### Crystals of two elements: volume per atom and density

Listed below are the volume per atom and density of 14 crystals of two elements. The numbers come from calculations with PBE as the method and the unnamed code as the code. No calculation enters the mean atomic mass, which follows from the composition given by each formula.

| crystal | structure | volume per atom (Å³) | density (g/cm³) | mean atomic mass (u) |
|---|---|---|---|---|
| TlBr | rock salt | 38.8 | 6.08 | 142.1 |
| Sn3S5 | R32 | 34.9 | 3.07 | 64.6 |
| NbTe | zinc blende | 32.3 | 5.67 | 110.3 |
| SiSb2 | P4_2/nmc | 28.0 | 5.37 | 90.5 |
| In3P2 | P1 | 25.9 | 5.21 | 81.3 |
| CdS | I-4m2 | 24.6 | 4.87 | 72.2 |
| Mg2Cl | P3_121 | 24.5 | 1.90 | 28.0 |
| Au3Cl2 | P-3m1 | 24.5 | 8.97 | 132.4 |
| Mg3Cl | I4/mmm | 24.0 | 1.88 | 27.1 |
| Ta2Ru | P-62m | 22.4 | 11.44 | 154.3 |
| Be3Se4 | Pmn2_1 | 21.8 | 3.72 | 49.0 |
| AlP3 | R-3c | 18.4 | 2.71 | 30.0 |
| Si3S2 | I4/mmm | 17.7 | 2.79 | 29.7 |
| AlNi3 | P-6m2 | 11.6 | 7.24 | 50.8 |

In most pairs of crystals, the one with the higher density also has the higher mean atomic mass. AlNi3 and SiSb2 go against this tendency: AlNi3 has the higher density (7.24 g/cm³ against 5.37 g/cm³), yet its mean atomic mass is lower, 50.8 u against 90.5 u. The atoms of SiSb2 are heavier than those of AlNi3, yet SiSb2 is less dense. The reason is the volume per atom, which is 28.0 Å³ for SiSb2 and 11.6 Å³ for AlNi3. No crystal here exceeds Ta2Ru in density, which reaches 11.44 g/cm³, and none falls below Mg3Cl, which comes to 1.88 g/cm³.